Calculated defect formation energy and gap between filled and empty levels of tellurium vacancies

The table lists the calculated defect formation energy and gap between filled and empty levels of 9 tellurium vacancies. All values were obtained with PBEsol in GPAW.

```json
[
  {"crystal": "MgZn2Te3", "crystal structure": "P3m1", "defect": "Te vacancy (next to 1 Mg and 3 Zn), cell of 23 atoms", "defect formation energy (eV)": 3.208, "gap between filled and empty levels (eV)": 1.3},
  {"crystal": "WTe2", "crystal structure": "–", "defect": "Te vacancy, sheet, cell of 35 atoms", "defect formation energy (eV)": 2.493, "gap between filled and empty levels (eV)": 1.0},
  {"crystal": "Zn3Hg3Te5Se", "crystal structure": "P3m1", "defect": "Te vacancy (site 4 of 5), cell of 35 atoms", "defect formation energy (eV)": 1.646, "gap between filled and empty levels (eV)": 0.0},
  {"crystal": "SnPbTe2", "crystal structure": "Cmmm", "defect": "Te vacancy (next to 2 Pb and 4 Sn), −1% biaxial strain in the (110) plane, cell of 31 atoms", "defect formation energy (eV)": 2.074, "gap between filled and empty levels (eV)": 0.0},
  {"crystal": "MgZn2Cd2Te5", "crystal structure": "R3m", "defect": "Te vacancy (next to 1 Mg and 3 Zn), cell of 29 atoms", "defect formation energy (eV)": 3.274, "gap between filled and empty levels (eV)": 1.0},
  {"crystal": "BiSbTe3", "crystal structure": "–", "defect": "Te vacancy (next to 1 Bi and 2 Sb), sheet, cell of 19 atoms", "defect formation energy (eV)": 1.319, "gap between filled and empty levels (eV)": 0.3},
  {"crystal": "InSb3Te6", "crystal structure": "–", "defect": "Te vacancy (site 1 of 6), sheet, cell of 19 atoms", "defect formation energy (eV)": 1.165, "gap between filled and empty levels (eV)": 0.0},
  {"crystal": "Ga2CdTe4", "crystal structure": "I-4", "defect": "Te vacancy, cell of 34 atoms", "defect formation energy (eV)": 2.072, "gap between filled and empty levels (eV)": 0.9},
  {"crystal": "Ge4TeSe3", "crystal structure": "R3m", "defect": "Te vacancy, cell of 31 atoms", "defect formation energy (eV)": 1.613, "gap between filled and empty levels (eV)": 0.1}
]
```

Crystals with a larger gap between filled and empty levels tend to have a higher defect formation energy. Compared with the Te vacancy in SnPbTe2, the Te vacancy in BiSbTe3 has a larger gap between filled and empty levels (0.3 eV against 0.0 eV) but a defect formation energy that is lower (1.319 eV against 2.074 eV). This pair runs against the tendency. Of all entries, the Te vacancy in MgZn2Cd2Te5 has the highest defect formation energy (3.274 eV) and the Te vacancy in InSb3Te6 the lowest defect formation energy (1.165 eV). The 3 crystals that contain zinc have a mean defect formation energy of 2.709 eV, the others a mean of 1.789 eV. Each defect is neutral, and its energy assumes that atoms are exchanged with the pure elements.